This table holds elastic constant C11 and lattice parameter c of 6 crystals of space group P4/mmm that contain sulfur, each computed with rev-vdW-DF2 using CP2K 2026.2.

```
crystal	C11 (GPa)	c (Å)
CaYAsS	132	5.76
Ge2TeS	107	5.80
Sn2TeS	79	6.22
Pb2TeS	78	6.37
Cd2TeS	93	5.84
CaYSbS	105	5.96
```

Where the elastic constant C11 is higher, the lattice parameter c is smaller in most cases. CaYSbS and Cd2TeS run against this: CaYSbS has the higher elastic constant C11 (105 GPa against 93 GPa), yet its lattice parameter c is larger, 5.96 Å against 5.84 Å. The elastic constant C11 ranges from 78 GPa for Pb2TeS to 132 GPa for CaYAsS.